The table below lists the mean nearest-neighbour distance and density of 14 crystals of three elements, as calculated with MACE-MPA-0+D3(BJ) in MACE.

```
crystal	mean nearest-neighbour distance (Å)	density (g/cm³)
NaLi3C4 (Pmm2)	1.77	1.5
NaGaBr4 (Cmcm)	2.46	3.3
Ag2SO4 (Fddd)	1.75	5.3
HfSiO4 (P-4m2)	1.87	7.4
SiGeS4 (I4_1/a)	2.16	3.0
Mg4SiGe (P4/mmm)	2.71	2.7
Si2GeO6 (C2)	1.64	3.2
Ce3HfO8 (P4/mmm)	2.30	7.9
MnZn4S5 (P3m1)	2.33	4.0
GaInSe2 (P-6m2)	2.56	5.3
Al3InO6 (Pc)	1.90	5.2
Ga2PN (Pmn2_1)	2.06	5.0
Zn2SiO4 (I-42d)	1.74	4.6
KLaTe2 (R-3m)	3.29	4.7
```

- The highest density in the table belongs to Ce3HfO8 (7.9 g/cm³), the lowest to NaLi3C4 (1.5 g/cm³).
- No consistent relation between the density and the mean nearest-neighbour distance can be seen in these data.
- The 3 crystals that contain germanium have a mean density of 3.0 g/cm³, against 4.9 g/cm³ for the remaining entries.